## Computed net spin moments per atom of crystals of space group R3 that contain oxygen

We ran PBE+U calculations in GPAW 26.7.0 on 9 crystals of space group R3 that contain oxygen, and the table shows the resulting net spin moments per atom. Structure relaxation was done separately with PBEsol before the calculations shown here. While the other values are calculated, the mean atomic mass is read off from the composition given by the formula.

| crystal | mean atomic mass (u) | net moment per atom (μB) |
|---|---|---|
| V2MnGaO6 | 32 | 0.80 |
| GaFe3O6 | 33 | 1.50 |
| Ga3FeO6 | 36 | 0.50 |
| Ni3TeO6 | 40 | 0.20 |
| Cu2GeSnO6 | 41 | 0.20 |
| InNi2SbO6 | 45 | 0.00 |
| MnFeSb2O6 | 45 | 0.10 |
| ScFe2BiO6 | 46 | 0.00 |
| AlFeBi2O6 | 60 | 0.50 |

If we separate out the 3 crystals that contain gallium, their mean net spin moment per atom is 0.93 μB, against 0.17 μB for the remainder of the table. On the whole, the mean atomic mass runs against the net spin moment per atom: where the net spin moment per atom is larger, the mean atomic mass tends to be lower. The tendency does not hold for AlFeBi2O6 and InNi2SbO6. Although the net spin moment per atom of AlFeBi2O6 is larger (0.50 μB against 0.00 μB), its mean atomic mass is higher than that of InNi2SbO6 (60 u against 45 u).